# Computed volume per atom, minimum direct gap, density and effective hole mass across crystals that contain cadmium

We report the volume per atom, minimum direct gap, density and effective hole mass of 12 crystals that contain cadmium. The values were obtained from optB88-vdW calculations in CP2K.

| crystal | structure | volume per atom (Å³) | minimum direct gap (eV) | density (g/cm³) | hole mass (mₑ) |
|---|---|---|---|---|---|
| CdF2 | fluorite | 13.6 | 3.47 | 6.1 | 2.74 |
| Ca2CdSnF8 | P4mm | 15.3 | 3.29 | 4.2 | 4.87 |
| CdSnO2 | P4/nmm | 17.5 | 1.36 | 6.3 | 0.87 |
| Ga2CdS4 | spinel | 21.0 | 1.18 | 4.3 | 0.74 |
| Zn3CdSeS3 | P3m1 | 22.6 | 1.16 | 4.4 | 0.32 |
| CdS | zinc blende | 26.4 | 0.88 | 4.5 | 0.25 |
| Cd3PbS4 | R3m | 28.6 | 1.28 | 4.9 | 0.97 |
| La2CdS4 | spinel | 29.4 | 0.96 | 4.2 | 0.71 |
| CsCdCl3 | cubic perovskite | 29.7 | 2.06 | 3.9 | 0.62 |
| Zn3CdTe4 | P3m1 | 31.7 | 0.67 | 5.4 | 0.20 |
| Na2Cd3Te4 | P-43m | 35.6 | 0.76 | 4.6 | 0.24 |
| CsLuCdTe3 | Cmcm | 37.3 | 1.54 | 6.0 | 0.34 |

- CdF2 shows the largest minimum direct gap, 3.47 eV. At the other end, Zn3CdTe4 has the smallest minimum direct gap, 0.67 eV.
- The effective hole mass mostly increases with the minimum direct gap, so a larger minimum direct gap usually means a larger effective hole mass.
- The tendency does not hold for CsCdCl3 and Cd3PbS4. Although CsCdCl3 has a larger minimum direct gap, 2.06 eV compared with 1.28 eV, its effective hole mass of 0.62 mₑ is smaller than the 0.97 mₑ of Cd3PbS4.